Films with (010) faces that contain molybdenum compared by work function and mean nearest-neighbour distance

This table summarises the work function and mean nearest-neighbour distance of 21 films with (010) faces that contain molybdenum. The values are not measured but were calculated with PBEsol in Quantum ESPRESSO 7.5.

```
crystal         crystal structure                     film  work function (eV)  mean nearest-neighbour distance (Å)
TiMo3CN(010)                 Imm2                    8.5 Å                4.12                                2.048
ZrMoP2(010)                  Imm2                    6.8 Å                4.56                                2.485
WMo4(010)                    Fmmm                    6.7 Å                4.85                                2.653
NbW2Mo2(010)                 Fmm2                    9.0 Å                4.73                                2.680
NbMo5(010)                   Cmmm                    8.9 Å                4.64                                2.660
W2Mo(010)                    Fmmm                    4.5 Å                4.61                                2.570
MoP2(010)                  Cmc2_1                   11.1 Å                4.84                                2.264
WMo2(010)                    Fmmm                    4.4 Å                4.56                                2.558
TiMo2(010)                 P2_1/m                    4.4 Å                4.47                                2.507
HfMoSi(010)                  Pnma                    3.5 Å                4.00                                2.459
Ti3MoCN(010)                 Imm2                    4.2 Å                3.51                                2.031
Hf2TiMoC4(010)               C2/m                    7.9 Å                3.63                                2.096
Nb2WMo(010)                  Cmmm                    4.5 Å                4.60                                2.618
TaNbW2Mo2(010)               Amm2                    4.5 Å                4.63                                2.599
W3Mo2(010)                   Fmmm                    6.7 Å                4.90                                2.663
TiMo(010)                       –   9 Å, Ti at the surface                4.72                                2.642
TiMo3N2(010)                 Imm2                    6.3 Å                3.90                                2.033
MoP4(010)                    C2/c                   11.1 Å                3.92                                2.239
Ta2Cr3Mo5(010)                  –  11 Å, Ta at the surface                5.08                                2.571
CrMo(010)                       –  11 Å, Cr at the surface                4.67                                2.507
TiTaMo2(010)                    –   9 Å, Ta at the surface                4.90                                2.644
```

Of the crystals listed, Ta2Cr3Mo5(010) has the largest work function, at 5.08 eV, and Ti3MoCN(010) the smallest work function, at 3.51 eV. Crystals with a larger work function tend, on the whole, to have a larger mean nearest-neighbour distance as well. One departure concerns MoP2(010) and Nb2WMo(010). With a work function of 4.84 eV, MoP2(010) exceeds Nb2WMo(010) (4.60 eV), while its mean nearest-neighbour distance, at 2.264 Å, is smaller than that of Nb2WMo(010), at 2.618 Å. Separating out the 3 crystals that contain carbon gives a mean work function of 3.75 eV for this group and 4.59 eV for the others.